For this table I ran VASP 6.6.1 with PBE on 9 crystals that contain bismuth and took their formation energy, density and minimum optical phonon frequency from the output. The mean atomic mass is not something I calculated. It follows directly from the formula.

```
crystal,structure,formation energy (eV/atom),mean atomic mass (u),density (g/cm³),min. optical phonon at Γ (cm⁻¹)
AlWBi,I4mm,0.48,140,12.270,112.99
GaBiN2,P3m1,0.33,77,7.732,62.82
Al2GaBiSb4,P-4m2,-0.02,102,5.085,26.19
Au2Bi,cubic Laves,-0.06,201,15.172,15.70
GaInBiAs,Pmm2,-0.08,117,6.180,30.88
Ni4BiAs3,Pmm2,-0.19,84,8.704,-30.36
LiBiO3,R-3c,-1.21,53,7.051,-153.96
YPb2BiO6,Fm-3m,-1.56,81,8.478,-193.20
TaBiO4,Cmmm,-2.10,76,8.639,-122.49
```

AlWBi comes out on top in minimum optical phonon frequency at 112.99 cm⁻¹, while YPb2BiO6 sits at the bottom with −193.20 cm⁻¹. Where the formation energy is higher, the minimum optical phonon frequency is mostly higher as well. I'd point out Al2GaBiSb4 and GaInBiAs as a counterexample. Al2GaBiSb4 has a formation energy of −0.02 eV/atom and GaInBiAs one of −0.08 eV/atom, while their minimum optical phonon frequencies are 26.19 cm⁻¹ and 30.88 cm⁻¹, so the minimum optical phonon frequency of Al2GaBiSb4 is lower. The 3 crystals that contain oxygen have a mean minimum optical phonon frequency of −156.55 cm⁻¹. For the others it is 36.37 cm⁻¹. I would expect the measured densities to be a bit higher, since PBE usually gives slightly larger volumes. A quick word on the phonon frequencies in the table: where a value is negative, it stands for an imaginary frequency, and that tells us the structure isn't stable as it stands. These results don't show which of the crystals can be made. Some of them exist only on paper.